**Electron affinity and minimum direct gap for single layers: calculated values**

We computed electron affinity and minimum direct gap with LDA in GPAW for 11 single layers, and the table gives the results. The structures used here had already been relaxed with PBEsol.

| crystal | electron affinity (eV) | minimum direct gap (eV) |
|---|---|---|
| SrBiS2F | 4.658 | 0.7 |
| MoSeS | 4.236 | 1.6 |
| NbRhS4 | 5.838 | 0.2 |
| SrBiSe2F | 4.758 | 0.7 |
| AlBAs2 | 3.805 | 1.5 |
| PbO | 2.346 | 2.9 |
| AlBN2 | 1.585 | 4.1 |
| TaRhS4 | 5.697 | 0.3 |
| SrBiO2F | 3.645 | 1.4 |
| RhSbS4 | 5.715 | 0.5 |
| MoS2 | 4.418 | 1.8 |

The electron affinity and the minimum direct gap tend to move in opposite directions: where the electron affinity is larger, the minimum direct gap is mostly smaller. The tendency does not hold for MoS2 compared with SrBiO2F. Although the electron affinity of MoS2 is larger, at 4.418 eV against 3.645 eV, its minimum direct gap of 1.8 eV is larger than the 1.4 eV of SrBiO2F. For the minimum direct gap, the extremes are AlBN2 (4.1 eV) and NbRhS4 (0.2 eV).